**Computed values of density, longitudinal speed of sound, Poisson's ratio and Young's modulus for crystals that contain beryllium**

The following values of density, longitudinal speed of sound, Poisson's ratio and Young's modulus were computed for 9 crystals that contain beryllium. All calculations were performed with PET-OMAD-S in UPET.

```
crystal            density (g/cm³)  longitudinal speed of sound (km/s)  Poisson's ratio  Young's modulus (GPa)
BeCd2Te2Se (P3m1)              5.6                                 3.4             0.37                   36.2
Zn2BeSeS2 (P3m1)               4.2                                 5.4             0.29                   92.7
Zn3Be3Se5S (P3m1)              4.7                                 5.1             0.28                   95.8
Hf3Be (P6_3/mmc)              12.3                                 3.5             0.34                   96.9
Be2TeSe (P-4m2)                4.8                                 5.1             0.24                  105.2
ZnBeS2 (I-42d)                 3.5                                 6.5             0.26                  118.2
MgBe7 (P-6m2)                  1.9                                10.3             0.17                  184.0
Be2Pd3 (I4/mmm)                9.6                                 5.4             0.31                  202.6
Ti4BeRu3 (Im-3m)               7.5                                 6.3             0.30                  221.2
```

The longitudinal speed of sound and the Young's modulus are seen to rise together in most cases, so that crystals with a higher longitudinal speed of sound tend to show a higher Young's modulus. Exceptions do occur. For Zn2BeSeS2, a longitudinal speed of sound of 5.4 km/s is found together with a Young's modulus of 92.7 GPa, and for Hf3Be, a longitudinal speed of sound of 3.5 km/s together with a Young's modulus of 96.9 GPa. Thus Zn2BeSeS2 has the higher longitudinal speed of sound, but its Young's modulus is lower.

At one end of the range lies Ti4BeRu3, whose Young's modulus of 221.2 GPa is the highest in the table. At the other end lies BeCd2Te2Se, with 36.2 GPa. If the crystals that contain selenium are taken separately, 4 in number, their mean Young's modulus is found to be 82.5 GPa, compared with 164.6 GPa for the remainder.